**Computed density of states near the Fermi level and maximum shift of a host atom for point defects in crystals that contain tungsten**

The entries in the table are the density of states near the Fermi level and maximum shift of a host atom of 6 point defects in crystals that contain tungsten, computed with optB88-vdW in CP2K 2026.2.

```
crystal    crystal structure                                                     defect  DOS within 0.4 eV of the Fermi level (states/eV per atom)  max. shift of a host atom (Å)
NbW2MoSe8              P-6m2                         Nb-on-W antisite, cell of 36 atoms                                                      0.355                           0.05
TaWMoS6                    –  S vacancy (next to 1 Ta and 2 W), sheet, cell of 26 atoms                                                      0.433                           0.07
Ta2WMoS8                Pmm2                 Ta vacancy (site 2 of 2), cell of 23 atoms                                                      0.526                           0.07
TaWSe3S                 P3m1                               Ta vacancy, cell of 23 atoms                                                      0.245                           0.09
NbWTeSe3                P3m1                                W vacancy, cell of 23 atoms                                                      0.640                           0.32
TaWTeS3                 P3m1                           W interstitial, cell of 25 atoms                                                      0.383                           3.06
```

Knowing the density of states near the Fermi level of a crystal in this table tells us little about its maximum shift of a host atom. Of the crystals listed, the W interstitial in TaWTeS3 has the largest maximum shift of a host atom, 3.06 Å, and the Nb-on-W antisite in NbW2MoSe8 the smallest, 0.05 Å.